The 12 crystals of three elements in the table come with their bulk modulus and elastic constant C13. These are PBEsol results from the unnamed code.

```
crystal   structure  bulk modulus (GPa)  C13 (GPa)
VSiO4        I4_1md                 274      197.2
TiAlN2       P4/mmm                 274      155.6
YNbN2      P6_3/mmc                 253      137.3
TiMoC2       P4/mmm                 320      122.7
Al4PN3         P3m1                 151       97.0
Mg2Pt3O8     P6_3mc                 138       91.5
Sc2SeS         R-3m                  98       73.7
ZrHfO4        P-4m2                 195       69.0
TaVAl6       P4/mmm                 133       53.4
Hg2SeS        I-42d                  56       50.5
MgHg4Se5      I-4m2                  50       44.9
Zn2CdTe3     P6_3mc                  46       27.9
```

The elastic constant C13 tends to follow the bulk modulus. Higher values of one mostly come with higher values of the other. The tendency does not hold for ZrHfO4 compared with Mg2Pt3O8. ZrHfO4 has the higher bulk modulus, 195 GPa against 138 GPa. Its elastic constant C13 of 69.0 GPa is still lower than the 91.5 GPa of Mg2Pt3O8.